Table of maximum atomic spin moment and density of states near the Fermi level for point defects in crystals that contain cobalt

We calculated the maximum atomic spin moment and density of states near the Fermi level of 13 point defects in crystals that contain cobalt with PBE as implemented in GPAW, and the values are collected in the table. These calculations were performed on structures previously relaxed with PBEsol.

\begin{tabular}{lrrrr}
\hline
crystal & crystal structure & defect & max. spin moment of an atom (μB) & DOS within 0.4 eV of the Fermi level (states/eV per atom) \\
\hline
Fe9Co7 & Pm-3m & 11.1\% Ru & 2.759 & 0.78 \\
FeCo3 & Cu3Au type & Co vacancy, cell of 31 atoms & 2.516 & 1.18 \\
Mn2Co21B6 & Fm-3m & Pd-doped, cell of 29 atoms & 2.488 & 1.10 \\
Fe7Co & Im-3m & Co vacancy, cell of 31 atoms & 2.333 & 0.91 \\
CoCuPt & P3m1 & 25\% Ru & 1.760 & 1.00 \\
Co3Ir & P-6m2 & Co-on-Ir antisite, cell of 36 atoms & 1.699 & 1.14 \\
Co & fcc & 12.5\% Ni & 1.693 & 1.10 \\
YCo5 & P6/mmm & 10\% Zn & 1.487 & 1.28 \\
CoCu & R-3m & 25\% Al & 1.272 & 0.79 \\
AlCo2Rh & Pmmm & 25\% Ag & 1.141 & 1.28 \\
TiCo2Sn & Heusler & 25\% Ni & 1.092 & 0.69 \\
CoRuSi & P-62m & 16.7\% Ni & 1.053 & 1.06 \\
TiTa2NbCo8 & P3m1 & 12.5\% Al & 0.382 & 1.30 \\
\hline
\end{tabular}

In this set of crystals, the maximum atomic spin moment varied without any apparent dependence on the density of states near the Fermi level. For YCo5 with 10% Zn and TiTa2NbCo8 with 12.5% Al, the density of states near the Fermi level was almost equal, 1.28 states/eV per atom versus 1.30 states/eV per atom, while the maximum atomic spin moment was 1.487 μB for YCo5 with 10% Zn and 0.382 μB for TiTa2NbCo8 with 12.5% Al. The maximum atomic spin moment was largest for Fe9Co7 with 11.1% Ru (2.759 μB) and smallest for TiTa2NbCo8 with 12.5% Al (0.382 μB).